### Crystals that contain germanium: effective hole masses

Using VASP at the PBE level, the effective hole masses were obtained for 7 crystals that contain germanium. They are listed below. The mean atomic mass is fixed by the formula and is not an output of the calculations.

\begin{tabular}{lrr}
\hline
crystal & mean atomic mass (u) & hole mass (mₑ) \\
\hline
Si2GeC3 (P3m1) & 27.5 & 0.509 \\
Ti2Pt2SiGe (P-4m2) & 97.8 & 0.699 \\
SiGe4SnN8 (R3m) & 39.2 & 0.720 \\
Si6GeC7 (I-4m2) & 23.2 & 0.488 \\
SiGeO4 (Pmmm) & 27.5 & 1.350 \\
Cs2GePbBr6 (I4/m) & 102.5 & 0.158 \\
TiGeO4 (P-42\_1m) & 30.7 & 1.734 \\
\hline
\end{tabular}

The effective hole mass does not follow the mean atomic mass in any evident way in these data. Of all the entries, TiGeO4 has the largest effective hole mass, at 1.734 mₑ. The smallest is that of Cs2GePbBr6, at 0.158 mₑ.